# Point defects in crystals that contain copper: distance to the site's neighbours, maximum atomic spin moment and change in volume per atom

This section reports distance to the site's neighbours, maximum atomic spin moment and change in volume per atom of 9 point defects in crystals that contain copper, computed with HSE06 in the unnamed plane-wave code.

```
crystal  crystal structure                      defect  mean distance to neighbours (Å)  max. spin moment of an atom (μB)  change in volume (%)
BaCu2O2           I4_1/amd   P-doped, cell of 30 atoms                           2.1166                             0.273                  4.40
CuPN2                I-42d  Sn-doped, cell of 40 atoms                           1.9927                             0.630                  3.61
CuCSN                  R3m                    6.25% Cd                           2.3413                             0.215                  3.45
CuBSe2               I-42d   I-doped, cell of 32 atoms                           2.4420                             0.226                  2.36
Cu3Sn             P6_3/mmc  Mn-doped, cell of 24 atoms                           2.7660                             4.312                  1.53
GaCuSe2              I-42d   V-doped, cell of 40 atoms                           2.5432                             2.958                  0.93
CuAu                P4/mmm  Co-doped, cell of 32 atoms                           2.7704                             2.534                  0.36
TiAlCu2            Heusler                     12.5% V                           2.6316                             2.484                  0.16
InCuSe2              I-42d  Ru-doped, cell of 32 atoms                           2.4201                             0.934                 -2.00
```

The maximum atomic spin moment and the distance to the site's neighbours broadly rise together: a larger maximum atomic spin moment usually comes with a larger distance to the site's neighbours. The tendency does not hold for Sn-doped CuPN2 compared with CuCSN with 6.25% Cd. With a larger maximum atomic spin moment (0.630 μB, against 0.215 μB for CuCSN with 6.25% Cd), Sn-doped CuPN2 has a smaller distance to the site's neighbours, 1.9927 Å against 2.3413 Å. At the upper end of the distance to the site's neighbours range is Co-doped CuAu with 2.7704 Å. At the lower end is Sn-doped CuPN2 with 1.9927 Å.